# Calculated Fermi velocity and density of states near the Fermi level of crystals that contain sulfur

The following table gathers calculated Fermi velocity and density of states near the Fermi level for 10 crystals that contain sulfur. The calculations were performed in VASP at the LAK level. All structures had been relaxed beforehand at the r2SCAN level. Unlike the other columns, the mean atomic mass is fixed by the formula alone and was not calculated.

```
crystal  structure  mean atomic mass (u)  mean Fermi velocity (×10⁵ m/s)  DOS within 0.2 eV of the Fermi level (states/eV per atom)
Cd2TeS        R-3m                    96                           4.305                                                       0.17
In2TeS        R-3m                    97                           6.919                                                       0.49
Ti2SeS        Imm2                    52                           2.495                                                       0.16
HgSnTeS     P4/mmm                   120                           7.866                                                       0.26
NbS      NiAs type                    62                           5.533                                                       0.65
AgAuSeS        R3m                   104                           4.585                                                       0.81
LiMoS2        R-3m                    42                           4.043                                                       0.56
Hg2SeS        R-3m                   128                           4.657                                                       0.45
ScNbCS         R3m                    45                           3.223                                                       0.26
V2SeS         Imm2                    53                           3.162                                                       0.80
```

No crystal in the table exceeds HgSnTeS in Fermi velocity (7.866 ×10⁵ m/s), and none falls below Ti2SeS (2.495 ×10⁵ m/s). Taken as a whole, the table shows the Fermi velocity increasing with the mean atomic mass, albeit not in every case. The tendency does not hold for Ti2SeS and LiMoS2. Although the mean atomic mass of Ti2SeS is higher (52 u as against 42 u), its Fermi velocity of 2.495 ×10⁵ m/s is lower than the 4.043 ×10⁵ m/s of LiMoS2. Those crystals that contain tellurium, 3 in number, average 6.363 ×10⁵ m/s in Fermi velocity, whereas the rest average 3.957 ×10⁵ m/s. With mean atomic masses of 96 u and 97 u, Cd2TeS and In2TeS are hardly distinguishable in this respect, yet the Fermi velocity is 4.305 ×10⁵ m/s for the one and 6.919 ×10⁵ m/s for the other.